### Calculated mean nearest-neighbour distance, energy above the bulk and band gap of sheets that contain indium

Listed are 6 sheets that contain indium with their mean nearest-neighbour distance, energy above the bulk and band gap, each calculated with rVV10 in the unnamed plane-wave code.

```
crystal               form  mean nearest-neighbour distance (Å)  energy above the bulk (J/m²)  band gap (eV)
Zn2In2S5          2 layers                               2.4243                          0.79           0.00
In2Bi2Sb2Te9      2 layers                               3.0399                          0.45           0.21
HfIn2Se3          2 layers                               2.8009                          0.53           0.30
InSe              2 layers                               2.6977                          0.32           0.76
AlIn3Se4          2 layers                               2.5827                          0.45           1.29
InSbS         single layer                               2.6653                          0.38           1.59
```

On the whole, the energy above the bulk falls as the band gap rises, though not in every case. An exception is HfIn2Se3: its band gap is larger than that of In2Bi2Sb2Te9 (0.30 eV against 0.21 eV), yet its energy above the bulk is higher (0.53 J/m² against 0.45 J/m²). In the table, the highest energy above the bulk belongs to Zn2In2S5 (0.79 J/m²) and the lowest energy above the bulk to InSe (0.32 J/m²).